## Point defects in crystals that contain molybdenum: distance to the site's neighbours and density of states near the Fermi level

The table lists distance to the site's neighbours and density of states near the Fermi level for 13 point defects in crystals that contain molybdenum. All values were calculated with LDA in Quantum ESPRESSO.

| crystal | crystal structure | defect | mean distance to neighbours (Å) | DOS within 0.4 eV of the Fermi level (states/eV per atom) |
|---|---|---|---|---|
| MoP | WC type | As-doped, cell of 36 atoms | 2.4802 | 0.382 |
| Ru5Mo | P-6m2 | 5% Co | 2.6232 | 0.919 |
| TaMoS4 | P-6m2 | 25% Cl | 2.5138 | 0.674 |
| Mo4Te5Se3 | Pm | 20% P | 2.3921 | 0.347 |
| MoB2 | P6_3/mmc | 12.5% C | 1.6934 | 0.376 |
| HfMoCN | P3m1 | 25% Sn | 2.3314 | 0.406 |
| TiMoN2 | P-6m2 | 25% Nb | 2.1691 | 0.264 |
| TiMoTe4 | P-6m2 | 25% Sb, +1.5% biaxial strain in the (0001) plane | 2.7176 | 0.791 |
| Nb3MoN4 | P-6m2 | 25% C | 2.1591 | 0.322 |
| TaWMo3P5 | P3m1 | As-doped, cell of 40 atoms | 2.5201 | 0.407 |
| MoN | WC type | 25% W | 2.1484 | 0.520 |
| Nb2W2Mo | I4/mmm | 25% Hf | 2.7891 | 0.622 |
| Mo | bcc | Nb-doped, cell of 32 atoms | 2.7134 | 0.603 |

0.919 states/eV per atom for Ru5Mo with 5% Co is the highest density of states near the Fermi level listed. The lowest is 0.264 states/eV per atom, for TiMoN2 with 25% Nb. The table shows a tendency: a higher density of states near the Fermi level goes mostly with a larger distance to the site's neighbours. MoN with 25% W and Mo4Te5Se3 with 20% P go against this. MoN with 25% W has the higher density of states near the Fermi level (0.520 states/eV per atom against 0.347 states/eV per atom), yet its distance to the site's neighbours is smaller: 2.1484 Å against 2.3921 Å. Likewise, Ru5Mo with 5% Co does not follow the rule when set against Nb2W2Mo with 25% Hf. Its density of states near the Fermi level is higher (0.919 states/eV per atom against 0.622 states/eV per atom), but its distance to the site's neighbours is smaller (2.6232 Å against 2.7891 Å). As-doped MoP and MoB2 with 12.5% C have nearly the same density of states near the Fermi level, 0.382 states/eV per atom and 0.376 states/eV per atom. Their distance to the site's neighbours differs clearly: 2.4802 Å against 1.6934 Å.